On the defect formation energy, outward shift of the neighbours and maximum shift of a host atom of cadmium vacancies

Calculated values of the defect formation energy, outward shift of the neighbours and maximum shift of a host atom are given below for 8 cadmium vacancies. They were obtained with r2SCAN, using the unnamed plane-wave code.

\begin{tabular}{lrrrrr}
\hline
crystal & crystal structure & defect & defect formation energy (eV) & mean outward shift of neighbours (Å) & max. shift of a host atom (Å) \\
\hline
CdPbTe2 & R-3m & Cd vacancy, cell of 27 atoms & 1.5 & 0.08 & 0.1 \\
Cd3Pd & Cu3Au type & Cd vacancy, cell of 31 atoms & 0.2 & -0.06 & 0.1 \\
Cd5HgSeS5 & P31m & Cd vacancy (next to 4 S), cell of 35 atoms & 4.4 & -0.06 & 0.1 \\
ZnCd2S3 & Imm2 & Cd vacancy, cell of 29 atoms & 4.5 & -0.09 & 0.2 \\
Cd6Se5S & R3 & Cd vacancy (site 4 of 4), cell of 23 atoms & 4.0 & -0.09 & 0.1 \\
Zn3Cd4SeS6 & R3m & Cd vacancy (site 1 of 4), cell of 41 atoms & 4.3 & -0.18 & 0.2 \\
Zn5Cd5Te8S2 & Cm & Cd vacancy (site 4 of 5), cell of 39 atoms & 2.5 & -0.21 & 0.3 \\
ZnCdTe2 & R3m & Cd vacancy, cell of 27 atoms & 2.6 & -0.28 & 0.3 \\
\hline
\end{tabular}

The outward shift of the neighbours ranges from -0.28 Å for the Cd vacancy in ZnCdTe2 to 0.08 Å for the Cd vacancy in CdPbTe2. The maximum shift of a host atom and the outward shift of the neighbours are broadly related in the opposite sense, a larger maximum shift of a host atom usually going with a smaller outward shift of the neighbours. Averaged over the 4 crystals that contain zinc, the outward shift of the neighbours amounts to -0.19 Å. For the rest of the table the corresponding mean is -0.03 Å.

The defects are neutral, and their energies refer to atoms exchanged with the pure elements.